Calculated minimum optical phonon frequency, lattice parameter c and volume per atom of crystals of space group P6_3/mmc that contain selenium

The following table gives calculated values of the minimum optical phonon frequency, lattice parameter c and volume per atom for 8 crystals of space group P6_3/mmc that contain selenium. All calculations were carried out with rVV10 in the unnamed plane-wave code.

```
crystal	min. optical phonon at Γ (cm⁻¹)	c (Å)	volume per atom (Å³)
MoSe2	24	13.12	21.34
VSe2	22	12.80	21.08
WSe2	21	13.18	21.38
ZrSe2	18	12.92	26.03
TiSe2	18	12.69	22.86
GaSe	18	16.10	25.75
HfSe2	17	13.00	25.74
InSe	17	16.85	30.89
```

Where the minimum optical phonon frequency was higher, the volume per atom was mostly smaller. An exception was found in ZrSe2 and HfSe2. Although the minimum optical phonon frequency was higher for ZrSe2 (18 cm⁻¹) than for HfSe2 (17 cm⁻¹), the volume per atom of ZrSe2 was larger: 26.03 Å³ against 25.74 Å³. Among the crystals of the table, InSe had the largest volume per atom, at 30.89 Å³, and VSe2 the smallest, at 21.08 Å³.